## Crystals that contain arsenic: transverse speed of sound, bulk modulus, density and shear modulus

This table gives calculated transverse speed of sound, bulk modulus, density and shear modulus of 11 crystals that contain arsenic. The calculations were done with GFN1-xTB in tblite.

| crystal | transverse speed of sound (km/s) | bulk modulus (GPa) | density (g/cm³) | shear modulus (GPa) |
|---|---|---|---|---|
| Al4AsP3 (P-4m2) | 3.630 | 69.7 | 2.7 | 35.17 |
| Al8As4P3N (R3m) | 3.075 | 68.7 | 3.2 | 30.13 |
| B4AsP3 (R3m) | 6.110 | 161.1 | 3.6 | 133.66 |
| Al7Ga2As6P3 (Cm) | 2.887 | 67.5 | 3.7 | 30.68 |
| Al5B2As5P2 (R3m) | 2.537 | 85.3 | 3.7 | 23.69 |
| AlGaAsP (I2_12_12_1) | 2.993 | 65.5 | 3.8 | 33.93 |
| Al4In3As3P4 (R3m) | 2.313 | 63.9 | 4.1 | 21.80 |
| Al3Ga2As4P (Imm2) | 2.737 | 64.0 | 4.1 | 30.67 |
| Al2Ga6As7N (P3m1) | 2.401 | 62.0 | 4.8 | 27.51 |
| In5As2P3 (C2) | 2.035 | 61.2 | 5.0 | 20.74 |
| Ga2InAs3 (Imm2) | 2.127 | 60.5 | 5.4 | 24.55 |

The highest density belongs to Ga2InAs3 with 5.4 g/cm³, the lowest density to Al4AsP3 with 2.7 g/cm³. For most crystals, the higher the density, the lower the bulk modulus.

B4AsP3 and Al4AsP3 go against this. B4AsP3 has the higher density (3.6 g/cm³ against 2.7 g/cm³), yet its bulk modulus, 161.1 GPa, is higher than that of Al4AsP3, 69.7 GPa. The 3 crystals that contain indium have a mean density of 4.8 g/cm³, the others one of 3.7 g/cm³.